**Volume per atom and formation energy for a set of crystals that contain indium**

For 16 crystals that contain indium, the volume per atom and formation energy were calculated with LDA, using the unnamed plane-wave code, and are collected in the table below. Note on the mass column: these values follow from the formulas and are not calculated results.

| crystal | volume per atom (Å³) | formation energy (eV/atom) | mean atomic mass (u) |
|---|---|---|---|
| InAg3Se2 (Pmmm) | 24.027 | 0.273 | 99.4 |
| In3Ni (Cu3Au type) | 18.819 | 0.203 | 100.8 |
| In3Ni (P6_3/mmc) | 22.096 | 0.096 | 100.8 |
| In3B5N8 (P3m1) | 11.024 | -0.025 | 31.9 |
| InSb (zinc blende) | 33.547 | -0.083 | 118.3 |
| Ga2In2Sb3P (Cmm2) | 28.226 | -0.101 | 95.7 |
| In4As3P (P-43m) | 26.695 | -0.200 | 89.4 |
| GaIn3Se4 (I-42m) | 24.517 | -0.427 | 91.3 |
| In4S3 (Pnnm) | 23.849 | -0.505 | 79.4 |
| Ga2In2Bi3F3 (R3) | 22.465 | -0.915 | 105.3 |
| Ga2In2N3F3 (R3) | 13.146 | -1.214 | 46.8 |
| In2CdSnO6 (P-6m2) | 13.272 | -1.559 | 55.7 |
| Sc3InN4 (Pmmm) | 11.212 | -1.679 | 38.2 |
| LiInO2 (P6_3/mmc) | 13.030 | -1.877 | 38.4 |
| AlInCdO4 (R3m) | 11.845 | -2.177 | 45.5 |
| ScAlIn2O6 (Cm) | 11.407 | -2.632 | 39.8 |

There is a general trend in the table. When the mean atomic mass is higher, the volume per atom is in most cases larger as well. An exception can be seen in In3Ni (Cu3Au type) and In4As3P. With a mean atomic mass of 100.8 u against 89.4 u, In3Ni (Cu3Au type) has the higher mean atomic mass, and still its volume per atom is smaller: 18.819 Å³ against 26.695 Å³ for In4As3P. If we take only the 3 crystals that contain nitrogen, the mean volume per atom is 11.794 Å³. The crystals outside this group give a mean of 21.061 Å³. No crystal in the table has a volume per atom above that of InSb, which is 33.547 Å³, and none has one below that of In3B5N8, which is 11.024 Å³.